For 15 crystals of space group F-43m, the Fermi velocity, density of states near the Fermi level and lattice parameter a below were calculated with SCAN in VASP 6.6.1. The column for mean atomic mass is derived from the formula alone. These results do not establish that each crystal can be made, and some of them exist only on paper.

\begin{tabular}{lrrrr}
\hline
crystal & mean Fermi velocity (×10⁵ m/s) & mean atomic mass (u) & DOS within 0.2 eV of the Fermi level (states/eV per atom) & a (Å) \\
\hline
Li2TlAu & 10.866 & 104 & 0.286 & 6.5000 \\
AgAu2Sn & 9.742 & 155 & 0.263 & 6.6870 \\
NiCuPdSn & 7.331 & 87 & 0.481 & 6.1010 \\
AgPd2Sn & 9.911 & 110 & 0.369 & 6.4295 \\
Li2GaAu & 11.000 & 70 & 0.276 & 6.1041 \\
Ni2AgSn & 6.216 & 86 & 0.568 & 6.1305 \\
MgAgAuSn & 9.168 & 112 & 0.260 & 6.6914 \\
Sc2AlAg & 1.630 & 56 & 1.358 & 6.7599 \\
KGaHg2 & 8.490 & 128 & 0.437 & 7.4446 \\
Li2AuSn & 11.061 & 82 & 0.236 & 6.3979 \\
Li2AlAg & 10.511 & 37 & 0.302 & 6.2016 \\
Li2AgPb & 10.506 & 82 & 0.257 & 6.6380 \\
MgCdAuSn & 10.435 & 113 & 0.442 & 6.8898 \\
Li2InAg & 11.029 & 59 & 0.300 & 6.4877 \\
Co2AgSn & 2.884 & 86 & 1.033 & 6.2220 \\
\hline
\end{tabular}

- Where the Fermi velocity is higher, the density of states near the Fermi level is mostly lower.
- Compare Li2AlAg and MgAgAuSn: the Fermi velocity is 10.511 ×10⁵ m/s against 9.168 ×10⁵ m/s, the density of states near the Fermi level 0.302 states/eV per atom against 0.260 states/eV per atom, so Li2AlAg combines a higher Fermi velocity with a density of states near the Fermi level that is higher.
- Mean density of states near the Fermi level: 0.276 states/eV per atom for the 6 crystals that contain lithium, 0.579 states/eV per atom for the rest.